## Volume per atom and maximum zone-centre phonon frequency without LO shift for a set of crystals with the Heusler structure

The table lists the volume per atom and maximum zone-centre phonon frequency without LO shift of 11 crystals with the Heusler structure. All values were calculated with r2SCAN in the unnamed plane-wave code.

```
crystal  volume per atom (Å³)  max. phonon at Γ, no LO shift (cm⁻¹)
Zn2CuAu                 14.13                                   167
Ta2ZnMo                 16.40                                   213
ZrTiNi2                 14.86                                   229
TaNbMo2                 16.65                                   248
TaAl2Ni                 14.38                                   308
AlGaNi2                 11.80                                   314
AlGaRu2                 13.36                                   322
Al2CoCu                 12.05                                   337
Al2CoRu                 12.33                                   361
TiAl2Co                 13.68                                   367
VAlFe2                  11.32                                   394
```

The volume per atom is largest for TaNbMo2, at 16.65 Å³, and smallest for VAlFe2, at 11.32 Å³. The volume per atom largely runs against the maximum zone-centre phonon frequency without LO shift. Crystals with a higher maximum zone-centre phonon frequency without LO shift mostly show a smaller volume per atom. An exception is TiAl2Co. Its maximum zone-centre phonon frequency without LO shift of 367 cm⁻¹ is higher than the 314 cm⁻¹ of AlGaNi2. Its volume per atom of 13.68 Å³ is larger than the 11.80 Å³ of AlGaNi2. The mean volume per atom is 15.81 Å³ among the 3 crystals that contain tantalum and 12.94 Å³ among the remaining ones.